# Calculated band gaps of crystals that contain hafnium

Listed below are the band gaps of 7 crystals that contain hafnium, as obtained from calculations at the HSE06 level with VASP. The crystal structures used in these calculations had previously been relaxed with PBE+D3(BJ). The mean atomic mass requires no calculation of the kind reported here, since it is fixed by the chemical formula.

| crystal | mean atomic mass (u) | band gap (eV) |
|---|---|---|
| HfTe5 (Cmcm) | 136.1 | 0.00 |
| Hf3TiS8 (P2/m) | 70.0 | 1.10 |
| HfTiBrCl7 (P1) | 55.4 | 3.44 |
| ZrHf3Se8 (P2/m) | 104.9 | 0.80 |
| HfSn4S10 (C2/m) | 64.9 | 1.57 |
| ZrHfS4 (P-3m1) | 66.3 | 1.49 |
| HfMoS4 (Pm) | 67.1 | 0.00 |

ZrHfS4 and HfMoS4 have nearly the same mean atomic mass (66.3 u and 67.1 u), yet their band gap values differ clearly, at 1.49 eV against 0.00 eV. In the majority of cases, the crystals of higher mean atomic mass are those of smaller band gap. ZrHf3Se8 and HfMoS4 go against this tendency. ZrHf3Se8 has the higher mean atomic mass of the two (104.9 u against 67.1 u). Yet its band gap is larger: 0.80 eV against 0.00 eV.